## Table of elastic constant C12 and product of resistivity and mean free path for crystals of space group P-6m2

For 9 crystals of space group P-6m2, the elastic constant C12 and product of resistivity and mean free path were calculated with PBEsol in the unnamed plane-wave code and are given below.

```
crystal    C12 (GPa)  resistivity × mean free path (×10⁻¹⁶ Ω m²)
Ta2WCN2       262.51                                      25.996
SrMgSi         31.27                                      32.978
TaVCN         294.12                                       9.196
TiGa2Ag        72.01                                      15.592
TaW2CN2       211.03                                      12.259
Sr2NiCuP2      62.89                                      24.852
W2SiGe        139.82                                      18.997
SrCdSi         39.19                                      26.225
Mo2AsN        140.07                                       9.460
```

Where the elastic constant C12 is higher, the product of resistivity and mean free path is usually smaller. Ta2WCN2 has a higher elastic constant C12 than TiGa2Ag, 262.51 GPa against 72.01 GPa, but a larger product of resistivity and mean free path, 25.996 ×10⁻¹⁶ Ω m² against 15.592 ×10⁻¹⁶ Ω m². This runs against the trend. W2SiGe and Mo2AsN are close in elastic constant C12, at 139.82 GPa and 140.07 GPa, yet their product of resistivity and mean free path differs markedly, 18.997 ×10⁻¹⁶ Ω m² for W2SiGe and 9.460 ×10⁻¹⁶ Ω m² for Mo2AsN.